**Calculated transverse speed of sound and elastic constant C33 for crystals that contain sulfur**

The table below lists the transverse speed of sound and elastic constant C33 of 18 crystals that contain sulfur, all calculated with SevenNet-0 in SevenNet 0.13.0. These numbers do not show which of the crystals can be made. Some of them have so far only been described on paper.

| crystal | structure | transverse speed of sound (km/s) | C33 (GPa) |
|---|---|---|---|
| CdSiCS | P3m1 | 3.2 | 289 |
| AlInS3 | R3c | 2.8 | 111 |
| NdHS | P4/nmm | 2.7 | 104 |
| Be3HgSe2S2 | P3m1 | 2.4 | 134 |
| Zn2GaAgS4 | I-42m | 2.3 | 79 |
| Li2ZnSnS4 | I-4 | 2.3 | 55 |
| Mg7HgTe2S6 | P3m1 | 2.2 | 76 |
| ScAgS2 | P3m1 | 2.0 | 95 |
| Zn3TeSeS | P3m1 | 1.9 | 97 |
| AlGa3Cd4As4S4 | R3m | 1.9 | 103 |
| ZnAg2GeS4 | I-42m | 1.9 | 73 |
| ZnHgS2 | P3m1 | 1.8 | 98 |
| Cd5S4O | I-4m2 | 1.8 | 64 |
| Cs2Sc2SO3 | R-3m | 1.7 | 70 |
| SnPb4Se3S2 | R-3m | 1.7 | 60 |
| NiCu2PbS4 | I-4 | 1.4 | 63 |
| Cd8Te4Se3S | P3m1 | 1.3 | 59 |
| Hg3TeSeS | P3m1 | 1.1 | 62 |

Looking down the columns, crystals with a higher elastic constant C33 usually also show a higher transverse speed of sound. ZnHgS2 and Li2ZnSnS4 go against the trend. The elastic constant C33 is higher for ZnHgS2 (98 GPa versus 55 GPa), but the transverse speed of sound of ZnHgS2 (1.8 km/s) is lower than that of Li2ZnSnS4 (2.3 km/s). Of all the entries, Hg3TeSeS has the lowest transverse speed of sound (1.1 km/s), while CdSiCS has the highest (3.2 km/s). The mean transverse speed of sound is 1.6 km/s for the 4 crystals that contain tellurium and 2.1 km/s for all the others.